Crystals of three elements: Young's modulus and effective electron mass

Calculations with AM05 in Quantum ESPRESSO gave the Young's modulus and effective electron mass of 9 crystals of three elements, which are collected in the table.

```
crystal         structure  Young's modulus (GPa)  electron mass (mₑ)
CsGeI3   cubic perovskite                     29               0.079
CsGeBr3  cubic perovskite                     34               0.102
CsGeCl3  cubic perovskite                     39               0.156
BaGeO3               Amm2                     86               0.248
CaLiP               P-62m                    100               0.349
VFeBi        half-Heusler                     84               0.562
LuYO3                P3m1                    126               0.790
ZrCoAs       half-Heusler                    231               2.341
TiCO4               F-43m                     98               2.507
```

In general, the effective electron mass is larger where the Young's modulus is higher. Compared with TiCO4, LuYO3 has a higher Young's modulus, 126 GPa against 98 GPa. Its effective electron mass, however, is smaller: 0.790 mₑ against 2.507 mₑ. The Young's modulus ranges from 29 GPa for CsGeI3 to 231 GPa for ZrCoAs.